## Crystals that contain molybdenum and their calculated linear thermal expansion coefficient at 300 K and birefringence

For 8 crystals that contain molybdenum the table gives linear thermal expansion coefficient at 300 K and birefringence. The numbers were calculated with PBEsol, run in VASP 6.6.1.

| crystal | linear thermal expansion at 300 K (×10⁻⁶/K) | birefringence, extraordinary less ordinary index |
|---|---|---|
| Ca2WMoO8 (I-4) | 11.65 | 0.019 |
| BaSrMo2O8 (I-4) | 12.97 | 0.001 |
| Ba2WMoO8 (I-4) | 12.20 | 0.000 |
| BaMoO4 (I4_1/a) | 12.44 | -0.004 |
| BaMo2PbO8 (I-4) | 16.19 | -0.047 |
| SrMo2PbO8 (I-4) | 13.91 | -0.048 |
| CaMo2PbO8 (I-4) | 13.83 | -0.056 |
| MoPbO4 (I4_1/a) | 15.77 | -0.107 |

Linear thermal expansion coefficient at 300 K and birefringence roughly move against each other: where the linear thermal expansion coefficient at 300 K is larger, the birefringence is mostly lower. BaMo2PbO8 breaks this: its linear thermal expansion coefficient at 300 K is larger than that of CaMo2PbO8, 16.19 ×10⁻⁶/K against 13.83 ×10⁻⁶/K, yet its birefringence is higher, -0.047 against -0.056. Moving down the group, the linear thermal expansion coefficient at 300 K climbs step by step: CaMo2PbO8 13.83 ×10⁻⁶/K, SrMo2PbO8 13.91 ×10⁻⁶/K, BaMo2PbO8 16.19 ×10⁻⁶/K. The largest linear thermal expansion coefficient at 300 K belongs to BaMo2PbO8, at 16.19 ×10⁻⁶/K, and the smallest linear thermal expansion coefficient at 300 K to Ca2WMoO8, at 11.65 ×10⁻⁶/K.